Listed below are the density and density of states near the Fermi level of 10 crystals that contain zirconium, as calculated in VASP with LAK.

| crystal | density (g/cm³) | DOS within 0.2 eV of the Fermi level (states/eV per atom) |
|---|---|---|
| Zr2Nb2CN3 (R-3m) | 7.341 | 0.347 |
| ZrTi3C4 (Cmmm) | 5.268 | 0.125 |
| ZrCu (CsCl type) | 7.061 | 1.554 |
| Zr5C2N3 (R-3m) | 6.778 | 0.239 |
| ZrTaV2Ge2 (P4mm) | 8.697 | 0.376 |
| Zr4HfN5 (I4/m) | 8.306 | 0.344 |
| Zr2Ga (I4/mcm) | 6.553 | 0.930 |
| ZrTi4N5 (R-3m) | 5.689 | 0.420 |
| Zr3HfSi2Ge2 (Pm) | 7.328 | 0.204 |
| Zr5C2N3 (P-6m2) | 6.590 | 0.447 |

The density ranges from 5.268 g/cm³ for ZrTi3C4 to 8.697 g/cm³ for ZrTaV2Ge2. For the crystals considered here, the density of states near the Fermi level and the density vary largely independently of each other.